Below are 11 crystals of space group C2/m with their band gaps. The values come from LDA (VWN) calculations run in FLEUR. The structures were relaxed with a different method, rev-vdW-DF2, before these calculations. No calculation lies behind the mean atomic mass. It follows directly from the formula.

```
crystal	mean atomic mass (u)	band gap (eV)
SnPbI4	139	1.8
HfSnS4	71	0.0
BiI	168	0.5
SnPbBr4	108	1.9
PtSbSe3	111	0.0
PdCl2	59	0.4
NiAsSe3	74	0.0
SnPbCl4	78	2.3
CoAuSb4	124	0.0
CoAuSn4	122	0.0
Bi2Te2O	138	0.2
```

One element is exchanged down its group, and the band gap goes down with each exchange: SnPbCl4 2.3 eV, SnPbBr4 1.9 eV, SnPbI4 1.8 eV. No clear trend links the band gaps to the mean atomic masses in these data.

The 3 crystals that contain lead have a mean band gap of 2.0 eV. For the others, the mean is 0.1 eV. Compare SnPbI4 and Bi2Te2O. Their mean atomic masses nearly match at 139 u and 138 u, while their band gaps are 1.8 eV and 0.2 eV.